Here are the calculated formation energy, volume per atom and minimum optical phonon frequency for 12 crystals that contain iodine, obtained with MACE-MPA-0 in MACE 0.3.16.

```
crystal     structure  formation energy (eV/atom)  volume per atom (Å³)  min. optical phonon at Γ (cm⁻¹)
MgZnPI           Pmm2                     −0.5968                28.665                               62
Li6IClO2       P4/mmm                     −1.7168                13.398                               56
Th2PIO2          P4mm                     −2.5884                21.887                               55
CuRh2P2I2       F-43m                     −0.2594                22.088                               42
NaAgIBr           R3m                     −0.9581                29.477                               26
CaZnAsI          Pmm2                     −0.7898                34.863                               15
Ba2NiI2Cl4     I4/mmm                     −1.7338                35.259                              −27
Cs2InAuI6      Pmn2_1                     −0.9528                46.559                              −38
CsSnPbI5         Fmmm                     −0.9735                44.815                              −53
CsSnI2Cl       P4/mmm                     −1.2622                44.644                              −80
Ca2AgIO6        Fm-3m                     −1.4331                13.966                             −230
RbPb2IO6        Fm-3m                     −0.8695                17.350                             −234
```

The volume per atom ranges from 13.398 Å³ for Li6IClO2 to 46.559 Å³ for Cs2InAuI6. For this set, the minimum optical phonon frequency and the volume per atom appear unrelated. The 3 crystals that contain caesium have a mean volume per atom of 45.339 Å³. For the others the mean is 24.106 Å³.

The phonon table lists imaginary frequencies as negative values. Any such value shows that the structure is not stable in this form.